## Computed density, volume per atom and formation energy for crystals that contain cadmium

The table lists 8 crystals that contain cadmium with their density, volume per atom and formation energy. All values were calculated with rev-vdW-DF2 in VASP 6.6.1.

```
crystal	structure	density (g/cm³)	volume per atom (Å³)	formation energy (eV/atom)
MgCdSnO3	P4mm	5.198	16.16	-1.5272
ZnCdSn2O4	P4mm	5.822	17.08	-1.1374
CdSnBr2O2	P4mm	5.986	19.55	-1.0852
MgCdS2	P-6m2	3.132	26.62	-0.8656
CdSnSe2	P4mm	5.944	27.22	-0.2469
CdSnTeSe	P4/nmm	6.568	27.67	-0.3744
CdPbSbCl	P3m1	6.422	30.82	-0.1663
HgCdTe2	C2/m	6.931	34.03	-0.1413
```

The largest volume per atom belongs to HgCdTe2, at 34.03 Å³. The smallest belongs to MgCdSnO3, at 16.16 Å³. As a tendency, the volume per atom is larger in crystals whose formation energy is higher. CdSnSe2 and CdSnTeSe go against this. CdSnSe2 has a higher formation energy (-0.2469 eV/atom against -0.3744 eV/atom), yet its volume per atom is smaller (27.22 Å³ against 27.67 Å³). Of the crystals in the table, 3 contain oxygen. They average 17.60 Å³ in volume per atom. The remaining crystals average 29.27 Å³.